This table contains calculated values of elastic constant C11 and density of states near the Fermi level for 8 crystals of the Cu3Au type. The calculations used PBE and were carried out in VASP 6.6.1.

| crystal | C11 (GPa) | DOS within 0.2 eV of the Fermi level (states/eV per atom) |
|---|---|---|
| YIn3 | 85 | 0.46 |
| YAl3 | 153 | 0.34 |
| YPb3 | 54 | 0.62 |
| YGa3 | 117 | 0.41 |
| LaTl3 | 64 | 0.59 |
| HfIr3 | 420 | 0.71 |
| MnZn3 | 116 | 0.58 |
| ZrAl3 | 178 | 0.45 |

Density of states near the Fermi level ranges from 0.34 states/eV per atom for YAl3 to 0.71 states/eV per atom for HfIr3. Elastic constant C11 and density of states near the Fermi level do not follow each other in any evident way here.